**Lattice parameter a and formation energy for a set of crystals of space group P4/nmm that contain tin**

The table below lists the calculated lattice parameter a and formation energy of 12 crystals of space group P4/nmm that contain tin, obtained with PBE in VASP 6.6.1. The mean atomic mass is not a calculated result: it follows directly from the formula.

\begin{tabular}{lrrr}
\hline
crystal & a (Å) & mean atomic mass (u) & formation energy (eV/atom) \\
\hline
NdGaCo2Sn & 4.326 & 90.1 & -0.32 \\
HoMnCuSn2 & 4.328 & 104.2 & -0.23 \\
TbCo2Sn2 & 4.332 & 102.8 & -0.28 \\
SnPbSe2 & 4.335 & 121.0 & -0.50 \\
TmMgMnSn2 & 4.367 & 97.1 & -0.14 \\
CoNiSn4 & 4.425 & 98.7 & -0.12 \\
NdNi2Sn2 & 4.439 & 99.8 & -0.53 \\
NdMn2AlSn & 4.529 & 80.0 & -0.04 \\
LaCoCuSn2 & 4.533 & 99.8 & -0.42 \\
NdCo2SnPb & 4.557 & 117.6 & -0.14 \\
LaZn2SnAs & 4.787 & 92.7 & -0.48 \\
BaMgMnSn2 & 4.828 & 90.8 & -0.31 \\
\hline
\end{tabular}

Of all entries, NdMn2AlSn shows the highest formation energy (−0.04 eV/atom), while NdNi2Sn2 shows the lowest (−0.53 eV/atom). No clear connection between mean atomic mass and formation energy can be read from these values.